# Computed density and mean nearest-neighbour distance in a set of crystals that contain silicon

For 9 crystals that contain silicon, the density and mean nearest-neighbour distance were calculated with MACE-MPA-0, using MACE. The results are given in the following table. The mean atomic mass in the table is not a result of the calculations. It follows directly from the chemical formula.

```
crystal	density (g/cm³)	mean atomic mass (u)	mean nearest-neighbour distance (Å)
BaTiIr6Si4 (P6/mmm)	12.15	120.90	2.55
SiGe2Pb (Pmn2_1)	6.03	95.14	2.50
Ta2Nb2SiN2 (I-4m2)	10.31	86.26	2.16
HfNb3Si2Ge2 (Pm)	8.29	82.33	2.56
SiGe5 (I-4m2)	4.76	65.21	2.44
CaIrSi3 (I4mm)	5.99	63.31	2.51
Ni4Si3Ge (Amm2)	6.80	48.96	2.36
HfSiGe2O8 (P2/m)	6.66	39.99	1.88
SiGe3C4 (P-43m)	5.11	36.75	1.96
```

The data show that a higher mean atomic mass is usually found alongside a larger mean nearest-neighbour distance. An exception is found in CaIrSi3 and Ta2Nb2SiN2: the mean nearest-neighbour distance of CaIrSi3 is larger (2.51 Å against 2.16 Å), but its mean atomic mass of 63.31 u is lower than the 86.26 u of Ta2Nb2SiN2.

Another exception is found for HfNb3Si2Ge2 and SiGe2Pb. Although HfNb3Si2Ge2 has the larger mean nearest-neighbour distance (2.56 Å, against 2.50 Å for SiGe2Pb), its mean atomic mass of 82.33 u is lower than that of SiGe2Pb, which is 95.14 u. A nearly equal mean nearest-neighbour distance (2.55 Å for BaTiIr6Si4, 2.56 Å for HfNb3Si2Ge2) does not bring an equal mean atomic mass here: the values are 120.90 u and 82.33 u.